Calculations with MACE-MPA-0 in MACE provided the mean nearest-neighbour distance, bulk modulus and shear modulus of the 8 crystals that contain strontium listed here.

```
crystal       structure  mean nearest-neighbour distance (Å)  bulk modulus (GPa)  shear modulus (GPa)
Sr8Au5Pt3As8       Amm2                                2.786               62.67                 33.7
BaSr2Ge3O9       P4/mmm                                2.096              160.29                112.4
Sr2TiIrO6        P4/mbm                                2.106              162.45                 61.5
Sr3CaPtO6          R-3c                                2.236               99.02                 51.0
SrGe2PbO6        P4/mmm                                2.102              163.04                 99.7
Ba3SrBiSb          Imm2                                3.579               21.82                 12.7
Sr3SnO            Pm-3m                                2.794               46.41                 36.9
BaSrHf2O6          Pmm2                                2.248              160.14                 96.9
```

Crystals with a larger mean nearest-neighbour distance mostly have a lower bulk modulus. The tendency fails for Sr2TiIrO6 and BaSr2Ge3O9. Although Sr2TiIrO6 has the larger mean nearest-neighbour distance, 2.106 Å against 2.096 Å, its bulk modulus of 162.45 GPa is higher than the 160.29 GPa of BaSr2Ge3O9. The largest mean nearest-neighbour distance belongs to Ba3SrBiSb (3.579 Å). The smallest belongs to BaSr2Ge3O9 (2.096 Å).